# Comparing crystals of space group P-31m that contain oxygen by mean nearest-neighbour distance, band gap, formation energy and density

Here the calculated mean nearest-neighbour distance, band gap, formation energy and density are shown for 13 crystals of space group P-31m that contain oxygen. The values come from PBE calculations carried out in VASP.

```
crystal,mean nearest-neighbour distance (Å),band gap (eV),formation energy (eV/atom),density (g/cm³)
NiAs2O6,1.8931,1.14,-1.0621,5.536
MnAs2O6,1.9084,0.52,-1.2817,5.102
ScGaCu2O4,1.9123,1.43,-1.8244,5.167
PdAs2O6,1.9145,0.00,-0.8948,5.918
AlInCu2O4,1.9189,0.91,-1.5604,5.693
AlGa2In3Cu6O12,1.9249,0.45,-1.2929,5.932
Cu5Pb2O6,1.9669,0.00,-0.6144,7.565
AlGaIn2O4,2.0470,0.00,-1.7751,6.381
BaNb2O6,2.0837,3.41,-2.8997,4.827
BaSb2O6,2.1057,2.85,-1.9145,5.356
Au5Pb2O6,2.1534,0.00,-0.3004,11.819
Ag5Pb2O6,2.1840,0.00,-0.4937,8.440
Na5Pb2O6,2.2045,0.00,-1.1126,4.873
```

- As a general tendency, the band gap and the formation energy move in opposite directions: crystals whose band gap is larger usually have a lower formation energy.
- This does not hold for NiAs2O6 and AlGaIn2O4. Although NiAs2O6 has the larger band gap of the two (1.14 eV against 0.00 eV), its formation energy is higher, at -1.0621 eV/atom against -1.7751 eV/atom.
- Among the crystals, 4 contain lead. Their mean band gap is 0.00 eV, compared with 1.19 eV for the remaining ones.

Whether each of these crystals can be made is not something these calculations show, and some exist only on paper.